# Films that contain silicon: ionisation energy, minimum direct gap and surface energy relative to the bulk and H2

The numbers in this table are calculated, not measured: ionisation energy, minimum direct gap and surface energy relative to the bulk and H2 for 10 films that contain silicon, from r2SCAN runs in VASP 6.6.1.

\begin{tabular}{lrrrrr}
\hline
crystal & crystal structure & film & ionisation energy (eV) & minimum direct gap (eV) & surface energy against bulk and H2 (J/m²) \\
\hline
SiGe(11-20) & wurtzite & 11.9 Å, H-capped & 4.6 & 1.85 & 0.2 \\
SiC(110) & zinc blende & 4.6 Å, H-capped & 5.4 & 3.30 & 0.0 \\
GeSiC2(100) & P-4m2 & 4.7 Å, H-capped & 5.1 & 3.26 & -0.2 \\
Si2Sn(100) & I-4m2 & 8.2 Å, H-capped & 4.6 & 1.00 & 0.2 \\
Si5Sn(010) & Imm2 & 11.9 Å, H-capped & 4.4 & 0.82 & 0.1 \\
Si5Ge(100) & Imm2 & 7.8 Å, H-capped & 4.8 & 1.42 & 0.2 \\
SiSn(010) & Imm2 & 3.7 Å, H-capped & 5.1 & 1.90 & 0.2 \\
SiGe5(100) & I-4m2 & 4.0 Å, H-capped & 5.1 & 2.26 & 0.3 \\
Si4GeSn(11-20) & P3m1 & 6.1 Å, H-capped & 4.9 & 1.68 & 0.1 \\
Si2Ge(11-20) & P3m1 & 3.9 Å, H-capped & 5.2 & 2.40 & 0.2 \\
\hline
\end{tabular}

Of all crystals in the table, SiC(110) has the largest minimum direct gap (3.30 eV) and Si5Sn(010) the smallest minimum direct gap (0.82 eV). Minimum direct gap and ionisation energy tend to go up together here: where the minimum direct gap is larger, the ionisation energy is mostly higher as well. SiGe(11-20) and Si5Ge(100) don't fit this. The minimum direct gap of SiGe(11-20) is larger (1.85 eV vs. 1.42 eV), but its ionisation energy of 4.6 eV is lower than the 4.8 eV of Si5Ge(100). If we group the 4 crystals that contain tin on their own, their minimum direct gap averages 1.35 eV. The others average 2.42 eV.